# Calculated net spin moment per atom and formation energy for crystals of space group P-6m2

For 10 crystals of space group P-6m2, we calculated the net spin moment per atom and formation energy with PBE in VASP, and the results are gathered in the table below. We should keep in mind that these results do not show whether each crystal can be made. Some are known only from calculations.

\begin{tabular}{lrr}
\hline
crystal & net moment per atom (μB) & formation energy (eV/atom) \\
\hline
Zr2AlCo12Sn11 & 0.0 & -0.133 \\
BaMn2CdO6 & 0.6 & -1.709 \\
Mn6SnP4 & 0.7 & -0.406 \\
MgCo6P4 & 0.0 & -0.647 \\
Mn3AlPt12 & 0.7 & -0.393 \\
Sr4Ni3Au6Hg13 & 0.0 & -0.229 \\
SrCo3Rh3As4 & 0.1 & -0.431 \\
NdMn6SiGe5 & 1.1 & -0.305 \\
Cr3Fe3Sn2 & 0.9 & 0.186 \\
Ga2Ni7Ge2 & 0.0 & -0.290 \\
\hline
\end{tabular}

Knowing the formation energy of a crystal here tells us little about its net spin moment per atom. Averaged over the 3 crystals that contain tin, the formation energy is -0.118 eV/atom, compared with -0.572 eV/atom for the remaining crystals. Cr3Fe3Sn2 has the highest formation energy of the table, 0.186 eV/atom. At the other end is BaMn2CdO6, with -1.709 eV/atom.